Here 7 crystals that contain manganese are set side by side by their effective electron mass, band gap, maximum atomic spin moment and density. Every value was computed with r2SCAN using the unnamed code.

| crystal | structure | electron mass (mₑ) | band gap (eV) | max. spin moment of an atom (μB) | density (g/cm³) |
|---|---|---|---|---|---|
| MnCd3Se4 | Pmm2 | 0.1 | 1.22 | 4.301 | 5.275 |
| MnCr2S4 | spinel | 0.6 | 1.15 | 4.154 | 3.671 |
| MgMnW2O8 | P-1 | 2.1 | 1.70 | 4.257 | 7.119 |
| SrMnSeO6 | P312 | 0.9 | 1.73 | 2.591 | 4.677 |
| MnCd3Te4 | P-43m | 0.1 | 1.13 | 4.531 | 5.457 |
| Ti2MnNiO6 | R3 | 2.6 | 1.27 | 4.043 | 4.888 |
| MnCd3Te4 | Pmm2 | 0.1 | 1.46 | 4.394 | 5.466 |

As a rule, crystals with a larger effective electron mass here have a smaller maximum atomic spin moment, though the pattern is not without exceptions. The comparison between MgMnW2O8 and MnCr2S4 breaks the pattern. The effective electron mass is 2.1 mₑ for MgMnW2O8 and 0.6 mₑ for MnCr2S4, but the maximum atomic spin moment of MgMnW2O8, 4.257 μB, is larger than the 4.154 μB found for MnCr2S4. The 3 crystals in the table that contain oxygen have a mean effective electron mass of 1.9 mₑ, compared with 0.2 mₑ for the rest.